### Table of net spin moment per atom, surface energy, density of states near the Fermi level and work function for films with (11-20) faces that contain nitrogen

Below are 7 films with (11-20) faces that contain nitrogen with their net spin moment per atom, surface energy, density of states near the Fermi level and work function. The values come from calculations with PBEsol, run in Quantum ESPRESSO 7.5.

| crystal | crystal structure | film | net moment per atom (μB) | surface energy (J/m²) | DOS within 0.2 eV of the Fermi level (states/eV per atom) | work function (eV) |
|---|---|---|---|---|---|---|
| NbVN2(11-20) | P-6m2 | 8.5 Å | 0.15 | 3.1 | 0.38 | 4.040 |
| TaVN2(11-20) | P-6m2 | 8.5 Å | 0.15 | 3.3 | 0.39 | 4.184 |
| HfTiN2(11-20) | P-6m2 | 7.4 Å | 0.14 | 2.2 | 0.46 | 3.973 |
| ZrCrCN(11-20) | P3m1 | 4.5 Å | 0.13 | 2.0 | 0.60 | 3.446 |
| CrN(11-20) | P6_3/mmc | 5.3 Å | 0.23 | 2.8 | 0.65 | 4.534 |
| TiN(11-20) | WC type | 10.1 Å | 0.00 | 2.6 | 0.66 | 3.815 |
| Ti4AlCoN2(11-20) | P-6m2 | 5.9 Å | 0.08 | 2.3 | 0.71 | 3.314 |

A larger work function goes with a larger net spin moment per atom in most cases here. This does not hold for TiN(11-20) and ZrCrCN(11-20). TiN(11-20) has the larger work function of the two, 3.815 eV against 3.446 eV. Its net spin moment per atom of 0.00 μB is smaller than the 0.13 μB of ZrCrCN(11-20).